## Point defects in crystals that contain barium, calculated maximum atomic spin moment and gap between filled and empty levels

The table lists 7 point defects in crystals that contain barium with their maximum atomic spin moment and gap between filled and empty levels, calculated with HISS in the unnamed plane-wave code. Relaxation of the structures had been done with r2SCAN in advance.

| crystal | crystal structure | defect | max. spin moment of an atom (μB) | gap between filled and empty levels (eV) |
|---|---|---|---|---|
| BaY2O4 | spinel | Ba vacancy, cell of 27 atoms | 0.51 | 1.71 |
| Ba3MgTaNbO9 | P3m1 | Nb interstitial, cell of 31 atoms | 1.45 | 1.53 |
| Ba3ZnN2O | P4/mmm | Si-doped, cell of 28 atoms | 0.23 | 0.00 |
| Ba2ZrO4 | I4/mmm | Sc-doped, cell of 35 atoms | 0.44 | 0.95 |
| BaGeB2O6 | R-3 | Al-doped, cell of 70 atoms | 0.11 | 0.49 |
| Ba2LaRuO6 | P-1 | Co-doped, cell of 40 atoms | 2.11 | 1.99 |
| Ba4Zr3O10 | I4/mmm | Na-doped, cell of 34 atoms | 0.17 | 0.00 |

A larger gap between filled and empty levels tends to go with a larger maximum atomic spin moment, though not in every case. An exception is Al-doped BaGeB2O6: its gap between filled and empty levels is larger than that of Si-doped Ba3ZnN2O (0.49 eV against 0.00 eV), yet its maximum atomic spin moment is smaller (0.11 μB against 0.23 μB). The maximum atomic spin moment ranges from 0.11 μB for Al-doped BaGeB2O6 to 2.11 μB for Co-doped Ba2LaRuO6.